**Calculated density of states near the Fermi level, change in volume per atom and distance to the site's neighbours for gallium-doped crystals**

For 7 gallium-doped crystals, I give the density of states near the Fermi level, change in volume per atom and distance to the site's neighbours below. These are calculated values, obtained with PBE as implemented in the unnamed code.

| crystal | crystal structure | defect | DOS within 0.4 eV of the Fermi level (states/eV per atom) | change in volume (%) | mean distance to neighbours (Å) |
|---|---|---|---|---|---|
| MgIn3 | I4/mmm | Ga-doped, cell of 36 atoms | 0.454 | -0.920 | 3.2373 |
| Al3In | R-3m | Ga-doped, −1.5% biaxial strain in the (111) plane, cell of 36 atoms | 0.443 | -0.653 | 2.9289 |
| CaIrSi3 | I4mm | Ga-doped, cell of 25 atoms | 0.368 | 1.020 | 2.6556 |
| CuAg11Sn4 | Fmm2 | Ga-doped, cell of 32 atoms | 0.282 | -1.185 | 2.9450 |
| TaZnB4 | Pmmm | Ga-doped, cell of 24 atoms | 0.208 | 0.196 | 2.4274 |
| W3MoSi8 | C2/m | Ga-doped, cell of 36 atoms | 0.163 | 0.492 | 2.6589 |
| Si4GeC3 | P-43m | Ga-doped, cell of 64 atoms | 0.158 | 0.360 | 2.1643 |

For distance to the site's neighbours, the range runs from 2.1643 Å for Ga-doped Si4GeC3 up to 3.2373 Å for Ga-doped MgIn3. The density of states near the Fermi level and the distance to the site's neighbours tend to rise together in this table. Ga-doped Al3In and Ga-doped CuAg11Sn4 do not fit the tendency. With 0.443 states/eV per atom against 0.282 states/eV per atom, Ga-doped Al3In has the higher density of states near the Fermi level, while its distance to the site's neighbours of 2.9289 Å is smaller than the 2.9450 Å of Ga-doped CuAg11Sn4. For the 3 entries that contain silicon, the mean distance to the site's neighbours comes to 2.4929 Å. For the others it is 2.8846 Å.